## Values of maximum shift of a host atom and defect formation energy in point defects in crystals that contain arsenic

The 7 point defects in crystals that contain arsenic in the table below were calculated with PBE in Quantum ESPRESSO 7.5, and for each we give the maximum shift of a host atom and defect formation energy.

```json
[
  {"crystal": "Ca6SbAsN2", "crystal structure": "Fm-3m", "defect": "O interstitial, cell of 31 atoms", "max. shift of a host atom (Å)": 0.4, "defect formation energy (eV)": -2.413},
  {"crystal": "GaInAsN", "crystal structure": "R3m", "defect": "N vacancy, cell of 27 atoms", "max. shift of a host atom (Å)": 0.6, "defect formation energy (eV)": 0.935},
  {"crystal": "Ga4As3N", "crystal structure": "P-43m", "defect": "As-on-Ga antisite, cell of 32 atoms", "max. shift of a host atom (Å)": 0.5, "defect formation energy (eV)": 0.942},
  {"crystal": "In4SbAs2P", "crystal structure": "R3m", "defect": "P vacancy, cell of 31 atoms", "max. shift of a host atom (Å)": 1.2, "defect formation energy (eV)": 1.623},
  {"crystal": "In2SbAs", "crystal structure": "P3m1", "defect": "In vacancy (next to 1 As and 3 Sb), cell of 35 atoms", "max. shift of a host atom (Å)": 0.5, "defect formation energy (eV)": 1.964},
  {"crystal": "In2AsP", "crystal structure": "P-4m2", "defect": "In interstitial, cell of 33 atoms", "max. shift of a host atom (Å)": 0.3, "defect formation energy (eV)": 2.753},
  {"crystal": "BAs", "crystal structure": "zinc blende", "defect": "As interstitial, cell of 33 atoms", "max. shift of a host atom (Å)": 1.1, "defect formation energy (eV)": 7.640}
]
```

We find no clear relation between the defect formation energy and the maximum shift of a host atom in this table. The 3 crystals that contain nitrogen have a mean defect formation energy of -0.179 eV, compared with 3.495 eV for the rest. Of all the entries, the As interstitial in BAs reaches the highest defect formation energy (7.640 eV), while the O interstitial in Ca6SbAsN2 has the lowest defect formation energy (-2.413 eV).